This brief collects calculated values of Poisson's ratio, elastic constant C13, Young's modulus and effective hole mass for 11 crystals that contain cadmium. All calculations were done with PBEsol in VASP.

| crystal | Poisson's ratio | C13 (GPa) | Young's modulus (GPa) | hole mass (mₑ) |
|---|---|---|---|---|
| Cd3Se2S (I-4m2) | 0.3685 | 49.3 | 44 | 0.18 |
| BeCd3TeSe3 (P3m1) | 0.3478 | 37.1 | 49 | 0.23 |
| Mg2BeCd2Te5 (R3m) | 0.3471 | 28.7 | 38 | 0.28 |
| MgZnCd2Te4 (P3m1) | 0.3453 | 27.6 | 38 | 0.23 |
| ZnCdSiGeO6 (R3) | 0.3450 | 87.0 | 157 | 1.80 |
| MgZnCd3Te5 (R3m) | 0.3427 | 28.0 | 39 | 0.19 |
| MgZnCdTe3 (P3m1) | 0.3379 | 27.9 | 40 | 0.22 |
| CdP2 (I4_122) | 0.2839 | 42.0 | 71 | 0.66 |
| Be3CdSeS3 (R3m) | 0.2788 | 42.9 | 104 | 0.46 |
| In2CdS4 (I-4) | 0.2732 | 24.7 | 41 | 0.40 |
| AlGaCdTe4 (I-4) | 0.2621 | 25.5 | 43 | 0.25 |

The highest elastic constant C13 in the table belongs to ZnCdSiGeO6, at 87.0 GPa, and the lowest to In2CdS4, at 24.7 GPa. Crystals with a higher elastic constant C13 tend to have a higher Young's modulus as well. One exception is Mg2BeCd2Te5. Its elastic constant C13 of 28.7 GPa is higher than the 25.5 GPa of AlGaCdTe4, but its Young's modulus, 38 GPa, is lower than that of AlGaCdTe4, 43 GPa. Cd3Se2S and CdP2 likewise depart from the pattern. The elastic constant C13 is higher for Cd3Se2S (49.3 GPa) than for CdP2 (42.0 GPa), whereas the Young's modulus is lower for Cd3Se2S (44 GPa) than for CdP2 (71 GPa).